### Table of estimated Vickers hardness, longitudinal speed of sound and transverse speed of sound for crystals that contain arsenic

PET-OMAD-S calculations in UPET supply the estimated Vickers hardness, longitudinal speed of sound and transverse speed of sound for the 13 crystals that contain arsenic of this table.

| crystal | structure | estimated Vickers hardness (GPa) | longitudinal speed of sound (km/s) | transverse speed of sound (km/s) |
|---|---|---|---|---|
| B4Sb2AsP | R3m | 12.58 | 6.56 | 3.9 |
| GaBAs2 | P-4m2 | 8.64 | 5.61 | 3.3 |
| Al2Ga4As3P3 | C2 | 6.05 | 5.48 | 3.1 |
| Ga3InB2As6 | P3m1 | 6.03 | 4.85 | 2.7 |
| AlGa4As5 | Imm2 | 5.58 | 4.78 | 2.7 |
| Ga3SbAsP | P3m1 | 5.16 | 4.59 | 2.6 |
| Al3In3AsP5 | P1 | 5.09 | 5.44 | 2.9 |
| AlGa7Sb2As6 | R3 | 4.89 | 4.19 | 2.4 |
| AlGa2In3As6 | C222 | 4.39 | 4.32 | 2.4 |
| Al2In4SbAs5 | Cm | 3.97 | 4.19 | 2.3 |
| In4As3P | Pm | 3.87 | 4.08 | 2.2 |
| In3SbAsP | P3m1 | 3.41 | 3.88 | 2.0 |
| AlIn5Sb4As2 | Cm | 3.19 | 3.67 | 2.0 |

At 6.56 km/s, the longitudinal speed of sound of B4Sb2AsP is the highest in the table. That of AlIn5Sb4As2, at 3.67 km/s, is the lowest. A higher longitudinal speed of sound mostly goes with a higher transverse speed of sound. For the 3 crystals that contain boron, the mean longitudinal speed of sound comes to 5.67 km/s. For the others it comes to 4.46 km/s.